## The mean nearest-neighbour distance and band gap of crystals of space group I4_1/a

Each row of the table is one of 11 crystals of space group I4_1/a, with its mean nearest-neighbour distance and band gap as obtained from PBE calculations in the unnamed plane-wave code.

```
crystal  mean nearest-neighbour distance (Å)  band gap (eV)
GeSnO4                                 1.852          0.957
AgTcO4                                 1.866          1.835
NaReO4                                 1.883          3.798
KTcO4                                  1.920          3.410
SrMoO4                                 1.923          3.717
MoPbO4                                 1.932          2.827
SrWO4                                  1.934          4.448
WPbO4                                  1.942          3.413
SrMn2O4                                1.983          1.198
HfNbO4                                 2.005          0.000
ZrSnO4                                 2.027          3.072
```

Of the crystals in the table, ZrSnO4 has the largest mean nearest-neighbour distance, at 2.027 Å, and GeSnO4 has the smallest, at 1.852 Å. In this table, the mean nearest-neighbour distance and the band gap show no clear relation to each other.

As is usual for PBE, the calculated band gaps are expected to be smaller than measured ones.